To get a feel for how such data can be read, we start from a table of 12 films with (110) faces that contain platinum. Their net spin moment per atom and mean nearest-neighbour distance were calculated with PBE in VASP 6.6.1.

| crystal | crystal structure | film | net moment per atom (μB) | mean nearest-neighbour distance (Å) |
|---|---|---|---|---|
| ZnNi2Pt(110) | – | 8 Å, Pt at the surface | 0.08 | 2.50 |
| CoPtMo2Si2(110) | – | 8 Å, Pt at the surface | 0.15 | 2.39 |
| Ni2AuPt(110) | – | 8 Å, Au at the surface | 0.42 | 2.58 |
| Al2CoPtRu2(110) | P4mm | 6.2 Å | 0.46 | 2.50 |
| Al3Co5Pt2(110) | – | 10 Å, Pt at the surface | 0.48 | 2.46 |
| NiPt(110) | – | 12 Å, Pt at the surface | 0.57 | 2.61 |
| Ni5Pt(110) | Pmmm | 6.3 Å | 0.68 | 2.48 |
| FeNi3Pt2(110) | – | 12 Å, Fe at the surface | 0.99 | 2.54 |
| FeNiPt2(110) | P4/mmm | 7.7 Å | 1.10 | 2.62 |
| CoPt(110) | P4/mmm | 11.4 Å | 1.17 | 2.60 |
| MnPtSb(110) | half-Heusler | 4.4 Å | 1.38 | 2.57 |
| MnFeCoPt(110) | P4mm | 4.1 Å | 2.25 | 2.44 |

If we sort the table by net spin moment per atom, MnFeCoPt(110) comes out on top with 2.25 μB, and ZnNi2Pt(110) sits at the bottom with 0.08 μB. Knowing the net spin moment per atom of a crystal in this table does not tell us much about its mean nearest-neighbour distance, since the two show no clear relation here. Among the crystals listed, 3 contain iron. Their net spin moment per atom averages 1.45 μB, compared with 0.60 μB for the others.